## A look at density of states near the Fermi level, mean nearest-neighbour distance and surface energy in films that contain silver

Here are 12 films that contain silver, each with its density of states near the Fermi level, mean nearest-neighbour distance and surface energy. The numbers come from calculations with PBEsol, run in VASP.

| crystal | crystal structure | film | DOS within 0.2 eV of the Fermi level (states/eV per atom) | mean nearest-neighbour distance (Å) | surface energy (J/m²) |
|---|---|---|---|---|---|
| Ag3Pd(11-20) | P-6m2 | 7.0 Å | 0.45 | 2.7293 | 1.35 |
| Ca2GaAg(010) | Amm2 | 8.2 Å | 0.86 | 2.8518 | 0.77 |
| Ag5Au4(110) | I4/mmm | 12.2 Å | 0.30 | 2.8463 | 1.11 |
| Li2AgP(0001) | P6_3/mmc | 7.6 Å | 0.08 | 2.4970 | 0.49 |
| Ag3Sn(100) | Pmmn | 11.9 Å | 0.29 | 2.9164 | 0.77 |
| NiAg2Sn(100) | Pmn2_1 | 4.6 Å | 0.58 | 2.6455 | 0.92 |
| Ag2W3(010) | Fmmm | 6.7 Å | 0.61 | 2.6919 | 2.30 |
| CdAg3(100) | Pnnm | 10.0 Å | 0.40 | 2.8515 | 1.00 |
| Ag3O4(010) | P2_1/c | 4.6 Å | 0.86 | 1.9855 | 1.05 |
| YAg(110) | CsCl type | 10.1 Å | 0.84 | 2.9749 | 1.12 |
| Ti2Ag2SiGe(100) | Pmn2_1 | 5.7 Å | 0.90 | 2.5459 | 1.78 |
| LuYAgOs(110) | F-43m | 7.2 Å | 0.75 | 2.8720 | 1.48 |

Sorting the crystals by mean nearest-neighbour distance does not sort them by density of states near the Fermi level in any recognisable way. The mean nearest-neighbour distance barely separates Ag5Au4(110) (2.8463 Å) from LuYAgOs(110) (2.8720 Å). The density of states near the Fermi level does, at 0.30 states/eV per atom and 0.75 states/eV per atom. The mean nearest-neighbour distance is largest for YAg(110) (2.9749 Å) and smallest for Ag3O4(010) (1.9855 Å).